The volume per atom and lattice parameter c given here for 12 crystals of space group R3c that contain oxygen are results of CHGNet 0.3.0 calculations run in the chgnet package.

```
crystal  volume per atom (Å³)  c (Å)
VMnO3                    10.8  13.69
TiFeO3                   10.8  13.87
TiVO3                    10.9  14.09
TiMnO3                   11.1  13.92
AlBiO3                   11.4  13.36
GaInO3                   11.4  13.99
NaTaO3                   12.2  13.73
ScInO3                   12.6  14.61
BiFeO3                   12.8  14.01
FeSbO3                   12.9  14.18
ScBiO3                   14.0  14.55
LaBiO3                   17.4  15.58
```

The lattice parameter c and the volume per atom tend to rise together across the table. TiVO3 and NaTaO3 are one exception to this tendency: TiVO3 has the larger lattice parameter c (14.09 Å against 13.73 Å), yet its volume per atom is smaller (10.9 Å³ against 12.2 Å³). The 4 crystals that contain bismuth have a mean volume per atom of 13.9 Å³. The others have a mean volume per atom of 11.6 Å³.